### Calculated band gaps of crystals that contain magnesium

Listed below are the band gaps of 11 crystals that contain magnesium, as calculated with r2SCAN+rVV10 in VASP. The geometries come from an earlier relaxation with r2SCAN. The column for mean atomic mass comes straight from the formula of each crystal, not from the calculations.

```json
[
  {"crystal": "BaMgSi", "structure": "P4/nmm", "band gap (eV)": 0.00, "mean atomic mass (u)": 63.24},
  {"crystal": "MgSnPb", "structure": "Fmmm", "band gap (eV)": 0.00, "mean atomic mass (u)": 116.74},
  {"crystal": "Mg3Pd3P4", "structure": "P-43m", "band gap (eV)": 0.00, "mean atomic mass (u)": 51.61},
  {"crystal": "MgCdAg2", "structure": "Heusler", "band gap (eV)": 0.00, "mean atomic mass (u)": 88.11},
  {"crystal": "MgGe2SnN4", "structure": "Cm", "band gap (eV)": 1.17, "mean atomic mass (u)": 43.04},
  {"crystal": "MgVO3", "structure": "Cmcm", "band gap (eV)": 1.73, "mean atomic mass (u)": 24.65},
  {"crystal": "MgZnO2", "structure": "P4/mmm", "band gap (eV)": 2.27, "mean atomic mass (u)": 30.42},
  {"crystal": "Mg4Zn3O7", "structure": "R3m", "band gap (eV)": 3.01, "mean atomic mass (u)": 28.95},
  {"crystal": "Mg6ZnO7", "structure": "I4/mmm", "band gap (eV)": 3.56, "mean atomic mass (u)": 23.09},
  {"crystal": "MgS", "structure": "P6_3mc", "band gap (eV)": 4.08, "mean atomic mass (u)": 28.18},
  {"crystal": "MgSiO3", "structure": "C2/c", "band gap (eV)": 5.40, "mean atomic mass (u)": 20.08}
]
```

As a tendency, band gap drops as mean atomic mass grows. Entries with a higher mean atomic mass generally show a smaller band gap. For Mg4Zn3O7 and MgVO3 the tendency is reversed: mean atomic mass 28.95 u against 24.65 u, band gap 3.01 eV against 1.73 eV, so Mg4Zn3O7 has the higher mean atomic mass but the larger band gap. Of the entries, 5 contain oxygen. Their mean band gap is 3.19 eV, while the remaining crystals average 0.88 eV.